**Density, band gap and maximum zone-centre phonon frequency without LO shift for a set of crystals that contain gallium**

For 13 crystals that contain gallium, the density, band gap and maximum zone-centre phonon frequency without LO shift were calculated with r2SCAN in the unnamed code, and the results are collected in the table.

\begin{tabular}{lrrr}
\hline
crystal & density (g/cm³) & band gap (eV) & max. phonon at Γ, no LO shift (cm⁻¹) \\
\hline
GaAuTeSe (P4/mmm) & 8.754 & 0.0 & 183.3 \\
Ga4BiSbAs2 (Pmm2) & 5.966 & 0.0 & 239.6 \\
YGa5Co (P4/mmm) & 6.955 & 0.0 & 258.1 \\
Ga3CuP2Te2 (P-4m2) & 5.197 & 0.6 & 347.9 \\
AlGaAg2Se4 (I-4) & 5.271 & 1.3 & 348.5 \\
Ga4SbAs2P (Pmm2) & 5.141 & 0.7 & 354.1 \\
GaN (NiAs type) & 7.240 & 1.9 & 628.3 \\
ScGaIn2O6 (P-6m2) & 6.012 & 2.5 & 668.6 \\
ScAlGa2O6 (R3) & 5.207 & 4.8 & 700.1 \\
ScAlGa2N4 (P-42m) & 4.678 & 3.0 & 709.6 \\
HfZnGa2N4 (I-42m) & 7.375 & 2.6 & 741.3 \\
Ga3AlN4 (R3m) & 5.446 & 2.6 & 785.4 \\
Zn2GaPN4 (I-4) & 5.632 & 2.9 & 884.1 \\
\hline
\end{tabular}

The highest maximum zone-centre phonon frequency without LO shift in the table belongs to Zn2GaPN4 (884.1 cm⁻¹), the lowest to GaAuTeSe (183.3 cm⁻¹). As a rule, the crystals with the higher maximum zone-centre phonon frequency without LO shift are also those whose band gap is larger. The trend does not hold everywhere. Compared with ScAlGa2O6, Ga3AlN4 has a higher maximum zone-centre phonon frequency without LO shift (785.4 cm⁻¹ against 700.1 cm⁻¹), but its band gap is smaller (2.6 eV against 4.8 eV). On average, the maximum zone-centre phonon frequency without LO shift is 749.7 cm⁻¹ for the 5 crystals that contain nitrogen and 387.5 cm⁻¹ for the rest.